### Mean nearest-neighbour distance, density of states near the Fermi level and lattice parameter c of crystals with the hcp structure

For 6 crystals with the hcp structure, the mean nearest-neighbour distance, density of states near the Fermi level and lattice parameter c given here were calculated with vdW-DF2, using SIESTA 5.4.2.

```
crystal  mean nearest-neighbour distance (Å)  DOS within 0.2 eV of the Fermi level (states/eV per atom)  c (Å)
Sc                                      3.24                                                       2.09   5.21
Ti                                      2.92                                                       1.16   4.72
Zr                                      3.25                                                       1.07   5.27
Hf                                      3.17                                                       0.84   5.13
Li                                      3.02                                                       0.49   4.95
Mg                                      3.18                                                       0.39   5.18
```

There is no exception to the rule that the ordering by lattice parameter c matches the ordering by mean nearest-neighbour distance here. The mean nearest-neighbour distance ranges from 2.92 Å for Ti to 3.25 Å for Zr.